We calculated the minimum direct gaps of 7 crystals with the rock-salt structure. The method was LDA, and the program was FLEUR. The geometries used here come from an earlier relaxation with r2SCAN. Unlike the other columns, the mean atomic mass is not computed. It is fixed by the composition.

```json
[
  {"crystal": "ZnO", "mean atomic mass (u)": 40.69, "minimum direct gap (eV)": 2.25},
  {"crystal": "PbTe", "mean atomic mass (u)": 167.40, "minimum direct gap (eV)": 0.71},
  {"crystal": "PbS", "mean atomic mass (u)": 119.63, "minimum direct gap (eV)": 0.30},
  {"crystal": "SrO", "mean atomic mass (u)": 51.81, "minimum direct gap (eV)": 3.25},
  {"crystal": "PbSe", "mean atomic mass (u)": 143.09, "minimum direct gap (eV)": 0.27},
  {"crystal": "BN", "mean atomic mass (u)": 12.41, "minimum direct gap (eV)": 5.72},
  {"crystal": "BaSe", "mean atomic mass (u)": 108.15, "minimum direct gap (eV)": 2.07}
]
```

The minimum direct gap of BN is the largest in this set, at 5.72 eV. At the other end, PbSe has a minimum direct gap of 0.27 eV. There is an inverse tendency between minimum direct gap and mean atomic mass. Crystals with a larger minimum direct gap mostly show a lower mean atomic mass. PbTe and PbS run against this trend. PbTe has the larger minimum direct gap (0.71 eV against 0.30 eV). Yet its mean atomic mass is higher, at 167.40 u against 119.63 u. The mean minimum direct gap is 0.43 eV for the 3 crystals that contain lead. It is 3.32 eV for all other crystals listed.